The following table collects the density of states near the Fermi level and volume per atom for 12 crystals of four elements. Every entry comes from a calculation with N12 in VASP.

```
crystal              DOS within 0.2 eV of the Fermi level (states/eV per atom)  volume per atom (Å³)
ZrCrMoN3 (Imm2)                                                           0.62                10.021
Cu2HgSbS4 (I-42m)                                                         0.42                21.570
CdCu2PbTe4 (I-42m)                                                        0.23                30.739
Ba2LiRuO6 (Fm-3m)                                                         0.59                12.786
Sc3Al3Ga2Pt (P-62m)                                                       0.27                17.211
Ga2In2Bi3As (Pmm2)                                                        0.13                32.848
Sc3Al3Ga2Ir (P-62m)                                                       0.38                17.116
Ca2LiRuO6 (I4/m)                                                          0.45                10.852
ZrWMoN3 (Imm2)                                                            0.51                10.989
Sc3Al3Ga2Ru (P-62m)                                                       0.55                17.169
Sc3Al3Ga2Ni (P-62m)                                                       0.31                16.659
MgAl2AgAu2 (P-3m1)                                                        0.26                16.737
```

Reading down the volume per atom column, Ga2In2Bi3As has the largest value at 32.848 Å³, and ZrCrMoN3 has the smallest at 10.021 Å³. As a rule, a larger volume per atom tends to come with a lower density of states near the Fermi level in this table, though not in every case. A departure from this is found for Cu2HgSbS4 and MgAl2AgAu2. Although the volume per atom of Cu2HgSbS4 is larger (21.570 Å³ versus 16.737 Å³), its density of states near the Fermi level is higher (0.42 states/eV per atom versus 0.26 states/eV per atom). The volume per atom alone does not settle the density of states near the Fermi level. For Sc3Al3Ga2Pt and Sc3Al3Ga2Ru, the volume per atom is 17.211 Å³ and 17.169 Å³, nearly equal, but the density of states near the Fermi level is 0.27 states/eV per atom and 0.55 states/eV per atom.